### Computed values for films with (111) faces: surface energy and mean nearest-neighbour distance

The table below gives the surface energy and mean nearest-neighbour distance of 13 films with (111) faces, calculated with PET-OMat-S in UPET.

```
crystal	crystal structure	film	surface energy (J/m²)	mean nearest-neighbour distance (Å)
Pd(111)	fcc	20.5 Å	1.26	2.7839
VPt3(111)	Cu3Au type	6.7 Å	1.63	2.7212
LiZn(111)	Fd-3m	3.5 Å	1.12	2.6006
AlCu3(111)	Cu3Au type	8.5 Å	1.32	2.5778
CeAl3(111)	Cu3Au type	19.9 Å	0.96	2.9903
CdPt3(111)	Cu3Au type	11.5 Å	1.13	2.8185
MnPt3(111)	Cu3Au type	6.7 Å	1.61	2.7357
Ag2Ru(111)	antifluorite	14.4 Å	0.77	2.6644
CuRu3(111)	Cu3Au type	6.5 Å	1.88	2.6100
CuAu3(111)	Cu3Au type	4.6 Å	0.76	2.7407
Mo(111)	bcc	5.5 Å	2.87	2.5097
Co(111)	fcc	18.0 Å	2.06	2.4642
Au(111)	fcc	16.8 Å	0.62	2.9325
```

Of the crystals listed, Mo(111) has the highest surface energy (2.87 J/m²) and Au(111) the lowest surface energy (0.62 J/m²). The mean nearest-neighbour distances and surface energies broadly run in opposite directions: crystals with a larger mean nearest-neighbour distance mostly show a lower surface energy. Compare Pd(111) with Ag2Ru(111): the mean nearest-neighbour distance is 2.7839 Å for Pd(111) and 2.6644 Å for Ag2Ru(111), so larger for Pd(111), whereas the surface energy of Pd(111), 1.26 J/m², is higher than that of Ag2Ru(111), 0.77 J/m².